Crystals that contain zinc compared by maximum zone-centre phonon frequency without LO shift and bulk modulus

The maximum zone-centre phonon frequency without LO shift and bulk modulus of 10 crystals that contain zinc were calculated with PBE in GPAW and are gathered in the table that follows.

| crystal | structure | max. phonon at Γ, no LO shift (cm⁻¹) | bulk modulus (GPa) |
|---|---|---|---|
| ZnPt | P4/mmm | 191.8 | 174.8 |
| ZnAlAu | half-Heusler | 219.2 | 92.1 |
| Zn3Te2Se | P6_3mc | 220.1 | 47.1 |
| MgZn2CdTe4 | Cm | 249.8 | 37.9 |
| Zn2HgSe2S | I-4m2 | 266.4 | 55.4 |
| Zn2TeS | R3m | 283.1 | 51.9 |
| MgZnO2 | P-4m2 | 515.9 | 121.8 |
| Zn3Be3Se2S4 | Cm | 563.7 | 75.0 |
| NaYZnN2 | I4mm | 767.4 | 82.5 |
| Ta2Zn2O7 | Fd-3m | 919.5 | 141.4 |

The bulk modulus ranges from 37.9 GPa for MgZn2CdTe4 to 174.8 GPa for ZnPt. Within this table there is no discernible connection between the bulk modulus and the maximum zone-centre phonon frequency without LO shift. Separating out the 3 crystals that contain tellurium gives a mean bulk modulus of 45.6 GPa for that group and 106.1 GPa for the remainder.